Films with (111) faces: calculated mean nearest-neighbour distance and net spin moment per atom

Calculated values of mean nearest-neighbour distance and net spin moment per atom are reported here for 8 films with (111) faces. They were obtained with GPAW at the PBE level.

```
crystal,crystal structure,film,mean nearest-neighbour distance (Å),net moment per atom (μB)
Ag2Ru(111),antifluorite,14.4 Å,2.6750,0.670
CoNi(111),–,"8 Å, Ni at the surface",2.4686,1.197
Ni(111),–,"10 Å, Ni at the surface",2.4711,0.657
Fe(111),bcc,6.6 Å,2.3993,2.548
Ti4Ta2Ni3(111),–,"10 Å, Ta at the surface",2.5107,0.321
CeY2Sn9(111),–,"8 Å, Y at the surface",3.2532,0.084
TiTa4(111),–,"10 Å, Ti at the surface",2.7129,0.224
VPt3(111),Cu3Au type,9.0 Å,2.6399,0.215
```

There is a general tendency for the mean nearest-neighbour distance to decrease as the net spin moment per atom increases. Ag2Ru(111) and Ti4Ta2Ni3(111) provide a counterexample. The net spin moment per atom of Ag2Ru(111) is larger (0.670 μB against 0.321 μB), but the mean nearest-neighbour distance of Ag2Ru(111) is larger (2.6750 Å against 2.5107 Å). The values of net spin moment per atom span the interval between 0.084 μB, for CeY2Sn9(111), and 2.548 μB, for Fe(111).